Below are 7 crystals with the zinc-blende structure with their refractive index at 589 nm, effective electron mass and refractive index at 193 nm. The values come from calculations with PBEsol, run in VASP 6.6.1.

```
crystal  refractive index at 589 nm  electron mass (mₑ)  refractive index at 193 nm
SiC                           2.820                0.29                         4.6
GaN                           2.523                0.16                         2.8
BP                            3.336                0.31                         2.6
MgSe                          2.454                0.19                         2.4
BAs                           3.471                0.29                         2.3
ZnO                           2.090                0.11                         2.1
ScN                           3.039                0.80                         1.8
```

The effective electron mass ranges from 0.11 mₑ for ZnO to 0.80 mₑ for ScN. The refractive index at 589 nm and the effective electron mass tend to rise together. A higher refractive index at 589 nm mostly goes with a larger effective electron mass. The tendency does not hold for BAs and ScN. The refractive index at 589 nm of BAs is higher (3.471, against 3.039 for ScN). Its effective electron mass is smaller (0.29 mₑ, against 0.80 mₑ).